# Crystals of space group Imm2: density and mean nearest-neighbour distance

The table below gives density and mean nearest-neighbour distance for 13 crystals of space group Imm2, calculated with SevenNet-0 using SevenNet 0.13.0. No calculation went into the mean atomic mass. It is derived from the formula of each crystal.

```
crystal       density (g/cm³)  mean nearest-neighbour distance (Å)  mean atomic mass (u)
As3N5                     5.1                               1.8498                 36.85
HfTiSiGeO8                6.1                               1.8663                 37.92
Mg2Cd2SiSnO8              5.4                               1.9225                 39.16
Al3As2N                   3.7                               2.1057                 40.80
ZrAl2PbO6                 6.9                               1.9823                 44.84
Mg2Cd3O5                  5.2                               2.0707                 46.58
LuScTa2O8                 7.8                               2.0060                 59.15
Ga3As2P                   4.8                               2.4214                 65.00
AlGa4As5                  4.8                               2.4835                 68.05
Al2B3Sb5                  5.2                               2.3680                 69.52
WMoC2                    12.0                               2.2016                 75.95
GeSn                      5.3                               2.6085                 95.67
GaIn2Sb3                  5.4                               2.7635                110.77
```

As a rule, the mean nearest-neighbour distance is larger where the mean atomic mass is higher. This is a tendency, not a strict law. LuScTa2O8 and Al3As2N are an example where the tendency fails: the mean atomic mass of LuScTa2O8 is higher (59.15 u against 40.80 u), and still its mean nearest-neighbour distance, 2.0060 Å, is smaller than the 2.1057 Å found for Al3As2N. Likewise, the mean atomic mass of WMoC2 (75.95 u) is higher than the mean atomic mass of Ga3As2P (65.00 u), whereas the mean nearest-neighbour distance of WMoC2 (2.2016 Å) is smaller than that of Ga3As2P (2.4214 Å).